Data set: maximum shift of a host atom and defect formation energy of point defects in crystals that contain rhodium

This table lists the maximum shift of a host atom and defect formation energy of 20 point defects in crystals that contain rhodium. We calculate all values with r2SCAN in VASP 6.6.1.

| crystal | crystal structure | defect | max. shift of a host atom (Å) | defect formation energy (eV) |
|---|---|---|---|---|
| Rh | fcc | Rh interstitial, cell of 28 atoms | 0.4 | 7.898 |
| Al4NiRhRu2 | Pmm2 | Al vacancy (next to 6 Al, 2 Rh and 6 Ru), cell of 31 atoms | 0.1 | 4.549 |
| MnRh2O4 | spinel | Rh-on-Mn antisite, cell of 28 atoms | 0.1 | 3.870 |
| LaRhSi3 | I4mm | Rh vacancy, cell of 24 atoms | 0.3 | 3.715 |
| MgRh2O4 | spinel | O vacancy, cell of 27 atoms | 0.1 | 3.567 |
| CaRh2B2 | Fddd | Ca vacancy, cell of 29 atoms | 0.1 | 3.515 |
| LiAl2Rh | Heusler | Rh vacancy, cell of 31 atoms | 0.1 | 3.389 |
| RhO2 | P4_2/mnm | O vacancy, cell of 23 atoms | 0.1 | 3.157 |
| LaRh3B2 | P6/mmm | Rh vacancy, cell of 35 atoms | 0.1 | 2.853 |
| RhSi | P2_13 | Si vacancy, cell of 31 atoms | 0.1 | 1.909 |
| TiRh3 | Cu3Au type | Rh vacancy, cell of 31 atoms | 0.0 | 1.806 |
| Rh2As | antifluorite | As-on-Rh antisite, cell of 24 atoms | 0.1 | 1.772 |
| Al3NiRh2 | P-3m1 | Rh vacancy, cell of 35 atoms | 0.1 | 1.731 |
| Rh2O3 | R-3c | O vacancy, cell of 39 atoms | 0.1 | 1.731 |
| Al4RhRu3 | Im-3m | Ru vacancy, cell of 31 atoms | 0.0 | 1.680 |
| CeRhAs | Pnma | As-on-Rh antisite, cell of 24 atoms | 0.3 | 1.638 |
| Li2GaRh | F-43m | Li vacancy (next to 4 Ga and 4 Li), cell of 31 atoms | 0.3 | 1.073 |
| AlRh3 | P6_3/mmc | Al-on-Rh antisite, cell of 24 atoms | 0.1 | 0.727 |
| Al2Rh | P4/mmm | Rh interstitial, cell of 25 atoms | 0.1 | -0.235 |
| RhTe2 | Pa-3 | Rh vacancy, cell of 23 atoms | 0.1 | -0.371 |

The defect formation energy and the maximum shift of a host atom show no clear relation in this table. The defect formation energy ranges from -0.371 eV for the Rh vacancy in RhTe2 to 7.898 eV for the Rh interstitial in Rh.

The data set treats every defect as neutral and takes the pure elements as the source and sink of exchanged atoms.